# Survey of gap between filled and empty levels and maximum atomic spin moment in point defects in crystals that contain magnesium

The table lists the gap between filled and empty levels and maximum atomic spin moment of 8 point defects in crystals that contain magnesium, calculated with r2SCAN+D4 in VASP 6.6.1. The geometries come from an earlier relaxation with r2SCAN.

```
crystal	crystal structure	defect	gap between filled and empty levels (eV)	max. spin moment of an atom (μB)
Mg8Se5S3	R3m	11.1% As	0.87	0.335
Mg4ZnCdO6	Pm	Mg vacancy (site 2 of 4), cell of 23 atoms	0.00	0.359
Mg2Zn2CdO5	Cm	Zn vacancy (site 1 of 2), cell of 29 atoms	0.03	0.370
MgCd2S3	P3m1	Cd vacancy (site 1 of 2), cell of 23 atoms	0.02	0.382
MgZnO2	R-3m	F interstitial, cell of 29 atoms	1.92	0.449
Mg2Al3GaO8	Cm	Mg vacancy (site 2 of 2), cell of 27 atoms	0.31	0.517
MgZn3O4	P3m1	Cu-doped, cell of 32 atoms	0.42	0.683
MgZn2Cd3O6	P3m1	25% Cu	0.00	0.706
```

For the 4 entries that contain cadmium, the mean gap between filled and empty levels comes to 0.01 eV. For the rest it is 0.88 eV. Knowing the gap between filled and empty levels of a crystal in this table says little about its maximum atomic spin moment.